Calculations with CP2K 2026.2 at the LDA level have now been completed for 17 crystals of space group P-4m2, and the table gives their band gap, density and volume per atom. The mean atomic mass is not a calculated result but follows from the formula.

```
crystal	mean atomic mass (u)	band gap (eV)	density (g/cm³)	volume per atom (Å³)
ZnCd3Te4	114.13	0.77	5.94	31.918
Hg4Te3Se	158.02	0.00	8.09	32.434
Zn3HgS4	65.62	1.06	5.43	20.074
B2SbAs	54.58	0.86	5.93	15.294
GaAl3As4	56.29	1.48	4.19	22.300
HgZnTe2	130.29	0.22	7.10	30.468
SiGe2Pb	95.14	0.00	6.45	24.491
In2SbAs	106.58	0.00	5.78	30.626
NaYCdN2	50.46	0.00	4.44	18.872
GeSiC2	31.18	1.54	4.82	10.742
SiSn3	96.05	0.00	5.46	29.233
AlInSb2N4	55.17	0.00	5.98	15.316
Hg4TeS3	128.27	0.00	7.92	26.883
Zn2SO	44.70	0.46	5.03	14.765
ZnSnP2	61.51	0.55	4.72	21.626
KNaZrN2	36.27	1.67	3.25	18.536
SiGe2C	46.34	0.00	4.90	15.697
```

The largest volume per atom in the table belongs to Hg4Te3Se, at 32.434 Å³, and the smallest to GeSiC2, at 10.742 Å³. With some exceptions, the crystals whose volume per atom is larger also show a higher mean atomic mass. Against this trend, KNaZrN2 has a larger volume per atom than B2SbAs (18.536 Å³ and 15.294 Å³), but its mean atomic mass of 36.27 u is lower than the 54.58 u of B2SbAs. The 4 crystals that contain tellurium have a mean volume per atom of 30.426 Å³, and the others one of 19.813 Å³.